Calculated minimum direct gaps for crystals that contain oxygen

The table lists the minimum direct gaps of 11 crystals that contain oxygen, calculated with LDA in GPAW 26.7.0. The calculations start from structures that had already been relaxed with r2SCAN. The mean atomic masses were not computed but derived from the formulas.

```
crystal	structure	mean atomic mass (u)	minimum direct gap (eV)
ZrGe2O6	Immm	37	0.8
SiSn3O8	P2/m	43	1.2
WMoO6	P2_1	47	1.3
Ti2SnPbO6	Amm2	52	1.5
Sc2Al3InCd3O12	Cm	39	1.9
Na6SbAsO8	P23	29	2.6
ZnSi2SnO6	C2/c	34	3.3
LuAlO3	R-3c	50	3.3
Mg3Sc2Al3InO12	Cm	26	3.7
Y2TaNbO8	P2	48	3.8
Lu2O3	R-3c	80	3.9
```

The minimum direct gap ranges from 0.8 eV for ZrGe2O6 to 3.9 eV for Lu2O3. The table shows no clear relation between minimum direct gap and mean atomic mass.